**Crystals that contain tellurium and their calculated density and volume per atom**

We calculate the density and volume per atom of 14 crystals that contain tellurium with PBE+SOC, using the unnamed code, and collect the values in the table below. The mean atomic mass in the table is not a result of the calculations but follows from the formula.

```
crystal	structure	mean atomic mass (u)	density (g/cm³)	volume per atom (Å³)
PbTe	CsCl type	167	8.67	32.05
PbTe	rock salt	167	7.86	35.37
HgTe	zinc blende	164	7.48	36.41
HgTe	I-4m2	164	9.47	28.77
BiTe3	R3m	148	7.34	33.45
BaTe	rock salt	132	4.99	44.08
BaTe	zinc blende	132	3.67	59.97
BaTe	P6_3/mmc	132	4.07	54.10
SnTe	zinc blende	123	4.34	47.09
CdTe	rock salt	120	6.91	28.84
CdTe	zinc blende	120	5.50	36.25
Ba2TeS	R-3m	109	4.72	38.23
ScTe2	fluorite	100	5.51	30.15
BeTe	zinc blende	68	4.99	22.72
```

BaTe (zinc blende) has the largest volume per atom in the table, 59.97 Å³, and BeTe has the smallest, 22.72 Å³. The table shows a general tendency for the volume per atom to decrease as the density increases, although not in every case. An exception is PbTe (rock salt): its density of 7.86 g/cm³ is higher than that of BeTe (4.99 g/cm³), while its volume per atom of 35.37 Å³ is larger than that of BeTe (22.72 Å³). What makes PbTe (rock salt) denser than BeTe is the mass of its atoms, 167 u on average against 68 u. This more than compensates for the larger volume each atom occupies in PbTe (rock salt). Averaged over the 4 crystals that contain barium, the volume per atom is 49.09 Å³, compared with 33.11 Å³ for the rest.